For 14 crystals that contain oxygen, the minimum direct gaps were calculated with HSE06@PBE in GPAW 26.7.0, and the results are collected in the table. Before these calculations, the structures were relaxed with a different method, PBEsol. The mean atomic mass in the table is not a result of the calculations but follows directly from the chemical formula.

<table>
<tr><th>crystal</th><th>structure</th><th>mean atomic mass (u)</th><th>minimum direct gap (eV)</th></tr>
<tr><td>SiO2</td><td>P2_13</td><td>20</td><td>7.5</td></tr>
<tr><td>Li8ZrO6</td><td>R-3</td><td>16</td><td>7.2</td></tr>
<tr><td>SrCO3</td><td>Pnma</td><td>30</td><td>6.5</td></tr>
<tr><td>Li4YTaO6</td><td>C2</td><td>33</td><td>5.9</td></tr>
<tr><td>SiGeN2O</td><td>Cm</td><td>29</td><td>5.1</td></tr>
<tr><td>SrZr3Pb2O9</td><td>Amm2</td><td>61</td><td>4.5</td></tr>
<tr><td>Na3TaNb2O9</td><td>Cm</td><td>39</td><td>4.4</td></tr>
<tr><td>SiGe3O8</td><td>Immm</td><td>31</td><td>4.2</td></tr>
<tr><td>NaTa2AgO6</td><td>Amm2</td><td>59</td><td>4.1</td></tr>
<tr><td>Ba2LiReO6</td><td>Fm-3m</td><td>56</td><td>3.6</td></tr>
<tr><td>Ca4P2O</td><td>I4/mmm</td><td>34</td><td>2.5</td></tr>
<tr><td>Sr2Ca2As2O</td><td>Imm2</td><td>60</td><td>2.0</td></tr>
<tr><td>AuSbTe2O8</td><td>P2</td><td>58</td><td>1.6</td></tr>
<tr><td>HfWO5</td><td>Pmm2</td><td>63</td><td>1.2</td></tr>
</table>

Among these crystals, the minimum direct gap is largest for SiO2 and smallest for HfWO5, at 7.5 eV and 1.2 eV respectively. The minimum direct gap and the mean atomic mass broadly move in opposite directions: where the minimum direct gap is larger, the mean atomic mass is mostly lower. SrZr3Pb2O9 and Ca4P2O go against this tendency. The minimum direct gap of SrZr3Pb2O9 is larger (4.5 eV against 2.5 eV), while its mean atomic mass is higher: 61 u against 34 u.